## A table of shear modulus and lattice parameter b for crystals of space group P1 that contain germanium

Here are 13 crystals of space group P1 that contain germanium, each with its shear modulus and lattice parameter b as calculated with SevenNet-l3i5 in SevenNet 0.13.0.

```
crystal        shear modulus (GPa)   b (Å)
HfSiGe2N4O2                     42  5.7030
Cd4Si3GeAs4P4                   23  6.8819
Ge2BiSbTe5                      12  7.7790
LuYSiGeO7                       54  5.6853
SiGe2CN4O2                      78  5.1800
NbWMo2Si4Ge4                    95  6.6133
ScInSiGeO7                      54  5.5196
Si16GeC3                        44  7.1326
Cd4SiGe3As4P4                   22  6.9724
Si16Ge3C                        44  7.6683
Mg4SiGe2SnO12                   49  6.6307
Mg4Zr2SiGeN8                    56  5.7406
ScGaSiGeO7                      55  5.2480
```

Ge2BiSbTe5 has the largest lattice parameter b in the table, at 7.7790 Å. SiGe2CN4O2 has the smallest lattice parameter b, at 5.1800 Å. Ordering the crystals by rising lattice parameter b puts them roughly in order of falling shear modulus. The tendency does not hold for NbWMo2Si4Ge4 and ScInSiGeO7. With 6.6133 Å, NbWMo2Si4Ge4 has a larger lattice parameter b than ScInSiGeO7 (5.5196 Å), while its shear modulus, 95 GPa, is higher than that of ScInSiGeO7 (54 GPa). Likewise, Mg4SiGe2SnO12 has a larger lattice parameter b than HfSiGe2N4O2, at 6.6307 Å against 5.7030 Å, and still a higher shear modulus, at 49 GPa against 42 GPa. NbWMo2Si4Ge4 and Mg4SiGe2SnO12 are almost level in lattice parameter b, at 6.6133 Å and 6.6307 Å. In shear modulus they are well apart, at 95 GPa and 49 GPa.